### Crystals that contain magnesium compared by mean nearest-neighbour distance, band gap and density

The table below gives the mean nearest-neighbour distance, band gap and density of 11 crystals that contain magnesium, calculated with PBE in GPAW 26.7.0. Do not confuse the mean atomic mass with the calculated values. It is taken from the formula.

```
crystal           mean atomic mass (u)  mean nearest-neighbour distance (Å)  band gap (eV)  density (g/cm³)
MgGaSe2I (P2/m)                   75.8                                 2.66           0.36            4.351
MgCr4Se8 (R3m)                    66.5                                 2.53           0.00            5.157
Mg2PbP2 (P-4m2)                   63.6                                 2.71           0.00            4.740
SrMg (P4/mmm)                     56.0                                 3.62           0.00            2.531
CaMg4Ta (P-6m2)                   53.0                                 2.91           0.00            3.631
Mg2AsBr (R-3m)                    50.9                                 2.76           0.74            3.618
Mg2SeS (P4/mmm)                   39.9                                 2.68           2.13            3.420
MgZnGe2O4 (Cmmm)                  37.4                                 2.17           0.00            5.188
Mg2ZnGeO4 (P2/m)                  31.3                                 2.16           1.64            4.819
Mg14AlSb (P-6m2)                  30.6                                 3.11           0.00            2.265
MgZnSiO4 (Imma)                   26.0                                 1.81           2.99            4.361
```

Here density and mean nearest-neighbour distance tend to go in opposite directions: where the density is higher, the mean nearest-neighbour distance is mostly smaller. A counterexample is MgCr4Se8, which has a higher density than MgZnSiO4 (5.157 g/cm³ against 4.361 g/cm³) and still a mean nearest-neighbour distance that is larger (2.53 Å against 1.81 Å). Take MgGaSe2I and MgZnSiO4. Their densities are close, 4.351 g/cm³ and 4.361 g/cm³, while their mean nearest-neighbour distances are clearly apart, 2.66 Å and 1.81 Å.

A known tendency of PBE is that its band gaps are usually smaller than measured ones. Calculations of this kind do not show whether all of these crystals can be made. Some of them exist only on paper.